The formation energy and band gap of 6 crystals of four elements were calculated with r2SCAN in VASP 6.6.1 and are gathered in the table that follows. Mean atomic masses are listed for reference. They follow from the formulas rather than from the calculations.

```
crystal      structure  mean atomic mass (u)  formation energy (eV/atom)  band gap (eV)
KNaBeF4           P6_3                    21                      −3.255           7.01
SrTi2PbO6         Amm2                    49                      −3.035           2.61
ZrTi2WSi4         Pmm2                    60                      −0.353           0.00
Ta3Nb4VC8           Cm                    66                      −0.250           0.00
SnPb2SeS2         Imm2                   113                      −0.593           0.21
Hf3Rh3SiGe2        P-6                   113                      −0.991           0.00
```

Sorting the table by band gap shows the formation energy changing in the opposite direction in most cases, if not in all. Compare SnPb2SeS2 with Hf3Rh3SiGe2. The former has the larger band gap, 0.21 eV against 0.00 eV, but its formation energy is higher, −0.593 eV/atom against −0.991 eV/atom.